## Computed Fermi velocity and density of states near the Fermi level for a set of crystals that contain nitrogen

The Fermi velocity and density of states near the Fermi level in this table belong to 12 crystals that contain nitrogen and result from calculations with LAK in VASP. A separate PBEsol relaxation fixed the crystal structures before this step. The mean atomic mass is not a result of the calculations. It follows directly from the formula.

```
crystal          mean Fermi velocity (×10⁵ m/s)  DOS within 0.2 eV of the Fermi level (states/eV per atom)  mean atomic mass (u)
ZrN (rock salt)                          10.725                                                       0.31                  52.6
TaN (rock salt)                          10.159                                                       0.39                  97.5
Hf2CN (R-3m)                              9.754                                                       0.20                  95.7
Nb2CN (P4/mmm)                            8.643                                                       0.40                  53.0
ZrTiN2 (P4/mmm)                           7.648                                                       0.39                  41.8
NbMoN2 (P-3m1)                            6.274                                                       0.37                  54.2
TiMoN2 (R-3m)                             5.621                                                       0.48                  43.0
HfN (NiAs type)                           5.389                                                       0.33                  96.2
CrMoN2 (R-3m)                             4.924                                                       0.41                  44.0
WN (wurtzite)                             4.113                                                       0.65                  98.9
VMoN2 (R-3m)                              4.103                                                       0.79                  43.7
Mn2NF (R-3m)                              2.254                                                       0.72                  35.7
```

The density of states near the Fermi level ranges from 0.20 states/eV per atom for Hf2CN up to 0.79 states/eV per atom for VMoN2. You can see a tendency for the density of states near the Fermi level to be lower where the Fermi velocity is higher. Nb2CN and HfN go against the tendency. The Fermi velocity of Nb2CN is higher (8.643 ×10⁵ m/s, compared with 5.389 ×10⁵ m/s), and still its density of states near the Fermi level is higher: 0.40 states/eV per atom compared with 0.33 states/eV per atom.